### Results for point defects in crystals that contain germanium: gap between filled and empty levels and maximum atomic spin moment

Calculations with PBEsol+D3(BJ) in VASP 6.6.1 provide the gap between filled and empty levels and maximum atomic spin moment of 6 point defects in crystals that contain germanium, which are set out in the table below. The calculations start from crystal structures that had already been relaxed with PBE.

\begin{tabular}{lrrrr}
\hline
crystal & crystal structure & defect & gap between filled and empty levels (eV) & max. spin moment of an atom (μB) \\
\hline
Si3GeSn2N8 & Pm & 12.5\% C & 0.115 & 0.370 \\
Mg2SiGeN4 & Pc & N vacancy (site 4 of 4), cell of 31 atoms & 0.231 & 0.135 \\
Ge2N2O & Cmc2\_1 & 16.7\% H & 0.000 & 0.175 \\
Si3GeO8 & P2/m & Bi-doped, cell of 48 atoms & 0.121 & 0.244 \\
Si5GeN8 & I-4 & N vacancy (next to 1 Ge and 2 Si), cell of 27 atoms & 0.163 & 0.159 \\
GeSnO4 & Cmmm & Sn vacancy, cell of 23 atoms & 0.000 & 0.644 \\
\hline
\end{tabular}

The 3 crystals that contain oxygen have a mean gap between filled and empty levels of 0.040 eV, while the remaining ones have a mean of 0.170 eV. The gap between filled and empty levels and the maximum atomic spin moment tend to run in opposite directions here: a larger gap between filled and empty levels usually goes together with a smaller maximum atomic spin moment. The comparison between Si3GeSn2N8 with 12.5% C and Ge2N2O with 16.7% H does not fit this picture. The gap between filled and empty levels of Si3GeSn2N8 with 12.5% C is 0.115 eV, larger than the 0.000 eV of Ge2N2O with 16.7% H, but the maximum atomic spin moment of Si3GeSn2N8 with 12.5% C is larger, at 0.370 μB compared with 0.175 μB.